Using rev-vdW-DF2 in VASP, we calculated the gap between filled and empty levels and substitution energy of 6 germanium-doped crystals, which the table below summarizes.

| crystal | crystal structure | defect | gap between filled and empty levels (eV) | substitution energy (eV) |
|---|---|---|---|---|
| CrSiTe3 | R-3 | Ge-doped, cell of 30 atoms | 0.302 | 0.09 |
| Sb2S3 | C2/m | Ge-doped, cell of 30 atoms | 0.000 | 0.41 |
| SnBiSbTe4 | R3m | Ge-doped, cell of 28 atoms | 0.000 | 0.42 |
| MnPS3 | C2/m | Ge-doped, cell of 30 atoms | 0.833 | 0.84 |
| HgSe | P3_221 | Ge-doped, cell of 24 atoms | 0.157 | 1.47 |
| AlB3N4 | Pm | Ge-doped, cell of 32 atoms | 0.128 | 4.09 |

The substitution energy spans from 0.09 eV for Ge-doped CrSiTe3 to 4.09 eV for Ge-doped AlB3N4. Ordering the crystals by substitution energy does not produce a recognizable trend in the gap between filled and empty levels.

Each defect is neutral, and its energy refers to exchange of atoms with the pure elements.